Computed effective hole mass, minimum direct gap and effective electron mass for crystals that contain platinum

Calculations with PBEsol in GPAW supply the effective hole mass, minimum direct gap and effective electron mass of 16 crystals that contain platinum, which the following table sets side by side. The formula alone fixes the mean atomic mass, so this column is not a computed result.

| crystal | structure | mean atomic mass (u) | hole mass (mₑ) | minimum direct gap (eV) | electron mass (mₑ) |
|---|---|---|---|---|---|
| CsPt2Te3 | R-3m | 150.98 | 0.608 | 0.588 | 0.26 |
| PtGeO3 | Cc | 63.14 | 1.804 | 0.707 | 0.78 |
| LiPt2S3 | R-3m | 82.21 | 0.732 | 0.786 | 0.35 |
| Hf2Pt2SeS7 | Cm | 87.54 | 0.501 | 0.814 | 0.41 |
| Rb4TiPtH12 | P-3m1 | 33.16 | 0.868 | 0.918 | 3.72 |
| CsPt2Se3 | R-3m | 126.66 | 1.053 | 0.998 | 0.38 |
| Ca2TiPtO6 | C2/m | 41.91 | 2.786 | 1.180 | 0.82 |
| Hf2NiPtGe2 | R3m | 126.00 | 0.564 | 1.260 | 0.79 |
| CsPt2S3 | R-3m | 103.21 | 1.297 | 1.276 | 0.50 |
| Cs4PdPtC4 | P-3m1 | 88.12 | 0.474 | 1.482 | 0.39 |
| Mg2Pt3O8 | R-3m | 58.60 | 1.944 | 1.764 | 0.85 |
| TiPtGe | half-Heusler | 105.19 | 0.656 | 1.795 | 0.54 |
| Rb4TiPtCl12 | P-3m1 | 56.12 | 2.775 | 1.830 | 1.08 |
| CsRbPtCl6 | F-43m | 69.57 | 2.943 | 1.877 | 0.76 |
| HfPtSi | half-Heusler | 133.89 | 0.440 | 2.107 | 1.02 |
| ZnPtF6 | R-3 | 46.81 | 3.213 | 2.134 | 2.71 |

Crystals with a higher mean atomic mass mostly have a smaller effective hole mass. With a mean atomic mass of 69.57 u, CsRbPtCl6 outranks Rb4TiPtH12 at 33.16 u. Its effective hole mass, however, comes out larger: 2.943 mₑ for CsRbPtCl6 against 0.868 mₑ for Rb4TiPtH12.

These calculations do not show whether all of these crystals can actually be made, and some of them exist only on paper.